This table lists the formation energy, mean nearest-neighbour distance, lattice parameter b and lattice parameter c of 9 crystals of space group P2_12_12 that contain oxygen. The values were calculated with PBE in VASP 6.6.1.

| crystal | formation energy (eV/atom) | mean nearest-neighbour distance (Å) | b (Å) | c (Å) |
|---|---|---|---|---|
| GeSnO4 | -1.5583 | 1.95 | 5.1043 | 5.625 |
| SiGeO4 | -2.0415 | 1.82 | 4.6825 | 5.256 |
| LuSbO4 | -2.3011 | 2.03 | 5.3097 | 5.920 |
| ZrGeO4 | -2.4319 | 1.94 | 5.0797 | 5.553 |
| HfSnO4 | -2.5751 | 2.05 | 5.2461 | 5.791 |
| ZrSiO4 | -2.8291 | 1.83 | 4.9956 | 5.447 |
| ZrNbO4 | -2.9264 | 2.01 | 5.3075 | 5.777 |
| ZrTiO4 | -3.2091 | 1.97 | 5.1319 | 5.704 |
| ZrHfO4 | -3.4911 | 2.05 | 5.2636 | 5.793 |

The table spans values of the lattice parameter c from 5.256 Å to 5.920 Å. The top value is found for LuSbO4. The bottom value is found for SiGeO4. In most cases, a larger lattice parameter b goes with a larger lattice parameter c. The trend does not hold for ZrNbO4 and HfSnO4. ZrNbO4 has a lattice parameter b of 5.3075 Å, while HfSnO4 has 5.2461 Å. However, ZrNbO4 has a lattice parameter c of 5.777 Å, which is smaller than the 5.791 Å of HfSnO4. Of the crystals in the table, 3 contain germanium. Their mean lattice parameter c is 5.478 Å. The mean lattice parameter c of all others is 5.739 Å.